This entry records ionisation energy, electron affinity and minimum direct gap for 9 films that contain oxygen. None of the values are measured: each comes from a PBE calculation in GPAW 26.7.0. The geometries used here come from an earlier relaxation with PBEsol.

| crystal | crystal structure | film | ionisation energy (eV) | electron affinity (eV) | minimum direct gap (eV) |
|---|---|---|---|---|---|
| CaSO4(110) | F-43m | 9.0 Å | 6.62 | 2.6 | 4.05 |
| ZrSiO4(100) | I-4m2 | 7.4 Å | 5.78 | 2.6 | 3.50 |
| Sb2O3(001) | Pccn | 8.1 Å | 5.38 | 3.3 | 2.06 |
| MgZnO2(11-20) | P3m1 | 6.5 Å | 5.76 | 3.5 | 2.27 |
| Zn3CdO4(010) | Cm | 8.3 Å | 5.92 | 4.9 | 1.03 |
| GaPO4(100) | I-4 | 7.4 Å | 8.20 | 5.0 | 3.24 |
| GaInO3(100) | C2/m | 12.7 Å | 6.76 | 5.0 | 1.82 |
| Mg2Pt3O8(0001) | R-3m | 14.5 Å | 6.88 | 5.5 | 1.35 |
| SiGeO4(100) | Pmn2_1 | 8.4 Å | 6.84 | 5.7 | 1.17 |

Of the crystals listed, CaSO4(110) has the largest minimum direct gap, at 4.05 eV, whilst Zn3CdO4(010) has the smallest, at 1.03 eV. Where the minimum direct gap is larger, the electron affinity is mostly smaller, though not in every case. GaPO4(100) goes against this: its minimum direct gap is larger than that of Sb2O3(001) (3.24 eV against 2.06 eV), yet its electron affinity is larger (5.0 eV against 3.3 eV).